How films that contain selenium compare in band gap, ionisation energy and electron affinity

Each of the 7 films that contain selenium in this table comes with its band gap, ionisation energy and electron affinity, as calculated with r2SCAN+rVV10 in VASP 6.6.1. Before these calculations, the structures had been relaxed with PBEsol.

```
crystal           crystal structure    film  band gap (eV)  ionisation energy (eV)  electron affinity (eV)
CdPbTeSe(11-20)                 R3m   6.4 Å          1.951                    5.14                     3.2
Rb2Se(111)             antifluorite  18.4 Å          2.145                    3.20                     1.1
NiTeSe(11-20)                  P3m1   3.7 Å          0.151                    4.46                     4.3
Bi2Se3(100)                    Pnma  11.7 Å          1.233                    5.48                     4.2
Hg2TeSe(11-20)                  R3m  11.2 Å          0.523                    5.22                     4.7
Pb5Te4Se(11-20)                R-3m   4.5 Å          1.346                    4.85                     3.5
Ge2SnSe2S(11-20)               P3m1   4.0 Å          1.294                    5.08                     3.8
```

Of all the crystals here, Rb2Se(111) has the largest band gap (2.145 eV) and NiTeSe(11-20) the smallest (0.151 eV). Look down the table and a trend appears: crystals whose electron affinity is larger usually have a band gap that is smaller. Compare Hg2TeSe(11-20) with NiTeSe(11-20). Hg2TeSe(11-20) has a larger electron affinity, 4.7 eV against 4.3 eV, and still its band gap, at 0.523 eV, is larger than that of NiTeSe(11-20), at 0.151 eV.